Computed change in volume per atom and distance to the site's neighbours across point defects in crystals that contain tin

This entry collects 11 point defects in crystals that contain tin. For each one, the change in volume per atom and distance to the site's neighbours were calculated with PBEsol, and the runs were done in VASP.

| crystal | crystal structure | defect | change in volume (%) | mean distance to neighbours (Å) |
|---|---|---|---|---|
| Sn2Pb3S5 | C2/m | Se-doped, cell of 30 atoms | 1.8 | 2.989 |
| Sn3N4 | P6_3/m | 6.25% C | 1.3 | 2.101 |
| Si4Ge9Sn3 | P3m1 | 25% B | -5.1 | 2.294 |
| TiFe2Sn | Heusler | Sb-doped, cell of 32 atoms | 0.0 | 2.561 |
| SiGeSn2 | P-4m2 | 25% Sb | 3.4 | 2.843 |
| Si3Sn | R3m | Ga-doped, +3% biaxial strain in the (0001) plane, cell of 28 atoms | 0.5 | 2.547 |
| Si3SnC4 | P3m1 | Bi-doped, cell of 32 atoms | 1.4 | 2.221 |
| Si7Sn | P-4m2 | 7.14% Ga | 0.7 | 2.397 |
| SnPb4Se5 | I4/mmm | 12.5% In | -1.2 | 2.991 |
| SiGe3Sn4 | P3m1 | 6.25% In, +3% biaxial strain in the (0001) plane | 0.3 | 2.684 |
| Si2Sn | F222 | 25% Bi, +1.6% biaxial strain in the (110) plane | 0.9 | 2.704 |

Of all entries, SnPb4Se5 with 12.5% In has the largest distance to the site's neighbours (2.991 Å) and Sn3N4 with 6.25% C has the smallest distance to the site's neighbours (2.101 Å). The distance to the site's neighbours does not appear to depend in any clear way on the change in volume per atom for these crystals.